**Density and mean nearest-neighbour distance of crystals of space group P-43m**

The following table collects calculated density and mean nearest-neighbour distance for 10 crystals of space group P-43m. We obtain them with PBE in VASP.

| crystal | density (g/cm³) | mean nearest-neighbour distance (Å) |
|---|---|---|
| Ga4As3N | 5.3 | 2.2344 |
| Zn4Te3O | 5.6 | 2.3207 |
| Ti4NiPt3Si4 | 8.0 | 2.4696 |
| Zn3CdSe4 | 5.2 | 2.5175 |
| Ga4Bi3P | 6.5 | 2.5891 |
| LaSc3Co4Te4 | 7.1 | 2.6597 |
| Cu4Sn4AsP3 | 5.8 | 2.7101 |
| SrLi3ScTe4 | 3.6 | 2.8877 |
| In7Ag4Sn | 7.4 | 2.9108 |
| Y4P2Te3 | 4.0 | 2.9149 |

The density does not follow the mean nearest-neighbour distance in any clear way here. In7Ag4Sn and Y4P2Te3 have nearly the same mean nearest-neighbour distance (2.9108 Å and 2.9149 Å) but clearly different densities (7.4 g/cm³ and 4.0 g/cm³). The lowest density belongs to SrLi3ScTe4 (3.6 g/cm³), the highest density to Ti4NiPt3Si4 (8.0 g/cm³).